### Crystals of space group P31m that contain nitrogen: electronic permittivity, lattice parameter a and formation energy

The table below lists 6 crystals of space group P31m that contain nitrogen with their electronic permittivity, lattice parameter a and formation energy, all calculated with PBE in VASP 6.6.1.

| crystal | electronic relative permittivity | a (Å) | formation energy (eV/atom) |
|---|---|---|---|
| ScAl5N6 | 5.01 | 5.5514 | -1.426 |
| Al5GaN6 | 4.74 | 5.4419 | -1.253 |
| Al5InN6 | 5.02 | 5.5400 | -1.139 |
| AlB5N6 | 4.67 | 4.6148 | -1.096 |
| Al3Ga2InN6 | 5.47 | 5.5926 | -0.805 |
| AlGa5N6 | 5.67 | 5.5467 | -0.622 |

Crystals with a larger lattice parameter a mostly have a higher electronic permittivity as well, although this is a tendency rather than a strict rule. Not every pair follows this. Although ScAl5N6 has a larger lattice parameter a than Al5InN6 (5.5514 Å against 5.5400 Å), its electronic permittivity is lower (5.01 against 5.02). If we separate out the 3 crystals that contain gallium, their electronic permittivity averages 5.29. For the rest, the average is 4.90.